The table below lists the elastic constant C13 and longitudinal speed of sound of 12 crystals that contain aluminium. All values were calculated with SevenNet-0 in SevenNet.

```
crystal	structure	C13 (GPa)	longitudinal speed of sound (km/s)
Sc3AlN4	R-3m	133.38	9.3
Al3CoNiRu	P4mm	176.07	6.5
Al2RuMo5	P-4m2	161.32	6.3
AlInS3	R3c	46.32	5.4
LaScAlBiO6	R3	68.27	5.3
AlGaIn3P5	R3m	41.49	4.9
Hf5AlSiC3	R3m	121.00	4.9
Al2SbAs	P-4m2	46.28	4.7
HfZn3Al3	R-3m	53.94	4.5
Al2Tl2SO3	R-3m	31.18	4.2
AlGa2Sb3	P3m1	31.14	3.7
AlBi3O6	R3	55.25	3.5
```

Crystals with a higher elastic constant C13 tend to have a higher longitudinal speed of sound as well, though the trend has exceptions. A case that breaks the pattern is AlBi3O6. Its elastic constant C13 of 55.25 GPa is higher than the 41.49 GPa of AlGaIn3P5, and yet its longitudinal speed of sound, at 3.5 km/s, is lower than the 4.9 km/s of AlGaIn3P5. The highest longitudinal speed of sound in the table belongs to Sc3AlN4, at 9.3 km/s. At the other end, AlBi3O6 has the lowest longitudinal speed of sound, at 3.5 km/s.